Values of minimum optical phonon frequency, maximum zone-centre phonon frequency without LO shift and lattice parameter a for 8 crystals of space group Immm that contain lead. They were calculated in UPET 0.3.1 with PET-OMat-S.

```
crystal   min. optical phonon at Γ (cm⁻¹)  max. phonon at Γ, no LO shift (cm⁻¹)  a (Å)
HgPb2Te3                            -34.0                                 100.2   4.54
HgPb2Se3                            -37.5                                 132.5   4.28
ZnPb2Se3                           -102.8                                 144.9   4.08
HgPb2S3                             -49.0                                 214.1   4.12
Pb5SeS4                              12.2                                 216.2   4.27
CdPb2S3                             -50.9                                 218.9   4.08
Ga8Pb3                              -31.3                                 220.1   4.36
ZnPb2S3                            -126.2                                 231.9   3.90
```

The lattice parameter a follows the minimum optical phonon frequency in most cases. A higher minimum optical phonon frequency tends to mean a larger lattice parameter a. Pb5SeS4 goes against this: its minimum optical phonon frequency is higher than that of HgPb2Te3 (12.2 cm⁻¹ against -34.0 cm⁻¹), yet its lattice parameter a is smaller (4.27 Å against 4.54 Å). Down one group: HgPb2S3 4.12 Å, HgPb2Se3 4.28 Å, HgPb2Te3 4.54 Å. The lattice parameter a rises at each step. HgPb2Te3 has the largest lattice parameter a in the table, 4.54 Å. ZnPb2S3 has the smallest lattice parameter a, 3.90 Å. The 4 crystals that contain sulfur have a mean lattice parameter a of 4.09 Å. The others have a mean lattice parameter a of 4.32 Å.

A negative value in this table stands for an imaginary phonon frequency. It means the structure is not stable in this form.